Crystals of space group Cm that contain silicon: Young's modulus and volume per atom

For 16 crystals of space group Cm that contain silicon, the Young's modulus and volume per atom below were computed with PET-OMat-S using UPET. The mean atomic mass is not a calculated result but follows from the formula.

```
crystal        mean atomic mass (u)  Young's modulus (GPa)  volume per atom (Å³)
SiSn4Pb3                      140.6                   39.5                 36.96
Si3Ge8Pb3                      91.9                   69.3                 26.31
Si4Ge5Sn                       59.4                  107.9                 23.38
Si21GeSn2                      37.5                  130.1                 21.63
Si7Ge3C2                       36.5                  159.1                 17.28
FeCo3Si2                       48.1                  160.0                 10.82
Hf2CoNi3Si4                    70.4                  185.1                 13.49
SiGe6C3                        50.0                  185.3                 15.71
Hf2CoNi2PtSi4                  84.1                  188.4                 14.11
Si8Ge3C5                       31.4                  209.3                 13.89
HfTiV2Si8                      46.1                  214.5                 14.27
Pt3Ir5Si8                     110.7                  217.9                 14.85
ZrHfSi8C10                     30.7                  271.8                 11.52
SiGe2Sn3N8                     45.8                  302.1                 11.63
Ta3Si3C5                       62.5                  303.6                 10.82
W3Si4Ge2                       89.9                  348.8                 14.23
```

The Young's modulus ranges from 39.5 GPa for SiSn4Pb3 to 348.8 GPa for W3Si4Ge2. In most pairs of crystals, the one with the larger volume per atom has the lower Young's modulus. Compare W3Si4Ge2 and FeCo3Si2: the volume per atom is 14.23 Å³ against 10.82 Å³, so larger for W3Si4Ge2, but the Young's modulus of W3Si4Ge2, 348.8 GPa, is higher than the 160.0 GPa of FeCo3Si2. Hf2CoNi2PtSi4 and W3Si4Ge2 almost match in volume per atom (14.11 Å³ against 14.23 Å³). Their Young's moduli, 188.4 GPa and 348.8 GPa, do not.